For 10 crystals of space group P6_3/mmc, the band gaps were calculated with PBE0@PBE, using GPAW, and are collected in the following table. The crystal structures had been relaxed with rev-vdW-DF2 before these calculations were made. No calculation was needed for the mean atomic mass, since it follows from the formula.

| crystal | band gap (eV) | mean atomic mass (u) |
|---|---|---|
| BN | 5.5 | 12.41 |
| AlN | 3.6 | 20.49 |
| GaN | 3.2 | 41.87 |
| GaS | 2.9 | 50.89 |
| MoS2 | 2.1 | 53.36 |
| WO2 | 2.4 | 71.95 |
| GaSe | 2.3 | 74.35 |
| WS2 | 2.1 | 82.65 |
| GaTe | 1.2 | 98.66 |
| WSe2 | 2.0 | 113.93 |

Of all crystals listed, BN has the largest band gap, at 5.5 eV, and GaTe the smallest, at 1.2 eV. A tendency can be seen for the mean atomic mass to be lower where the band gap is larger. This does not hold for GaSe and MoS2. The band gap of GaSe is larger (2.3 eV against 2.1 eV), but its mean atomic mass is higher, at 74.35 u against 53.36 u. When one element is exchanged for heavier members of the same group, as in BN 5.5 eV, AlN 3.6 eV, GaN 3.2 eV, the band gap falls at each step.